### Maximum shift of a host atom and gap between filled and empty levels for germanium interstitials

Calculated values (PBEsol, the unnamed code) of the maximum shift of a host atom and gap between filled and empty levels are tabulated for 8 germanium interstitials.

```json
[
  {"crystal": "Si15Ge", "crystal structure": "Cm", "defect": "Ge interstitial, cell of 49 atoms", "max. shift of a host atom (Å)": 0.135, "gap between filled and empty levels (eV)": 0.000},
  {"crystal": "SiGe5N8", "crystal structure": "Pm", "defect": "Ge interstitial, cell of 29 atoms", "max. shift of a host atom (Å)": 0.458, "gap between filled and empty levels (eV)": 0.318},
  {"crystal": "ScInSiGeO7", "crystal structure": "P1", "defect": "Ge interstitial, cell of 34 atoms", "max. shift of a host atom (Å)": 1.397, "gap between filled and empty levels (eV)": 1.920},
  {"crystal": "Si9Ge", "crystal structure": "Cm", "defect": "Ge interstitial, cell of 31 atoms", "max. shift of a host atom (Å)": 0.199, "gap between filled and empty levels (eV)": 0.000},
  {"crystal": "Ge3N4", "crystal structure": "I-43d", "defect": "Ge interstitial, cell of 29 atoms", "max. shift of a host atom (Å)": 1.101, "gap between filled and empty levels (eV)": 0.072},
  {"crystal": "SiGe", "crystal structure": "P2_1/m", "defect": "Ge interstitial, +2% biaxial strain in the (001) plane, cell of 65 atoms", "max. shift of a host atom (Å)": 0.191, "gap between filled and empty levels (eV)": 0.000},
  {"crystal": "MgGeN2", "crystal structure": "Pna2_1", "defect": "Ge interstitial, cell of 33 atoms", "max. shift of a host atom (Å)": 1.158, "gap between filled and empty levels (eV)": 0.673},
  {"crystal": "Si3Ge4Sn", "crystal structure": "I-42m", "defect": "Ge interstitial, cell of 33 atoms", "max. shift of a host atom (Å)": 0.228, "gap between filled and empty levels (eV)": 0.000}
]
```

The maximum shift of a host atom and the gap between filled and empty levels tend to increase together. Against the tendency, the gap between filled and empty levels of the Ge interstitial in Ge3N4 is smaller than that of the Ge interstitial in SiGe5N8 (0.072 eV against 0.318 eV), although the Ge interstitial in Ge3N4 has the larger maximum shift of a host atom (1.101 Å against 0.458 Å).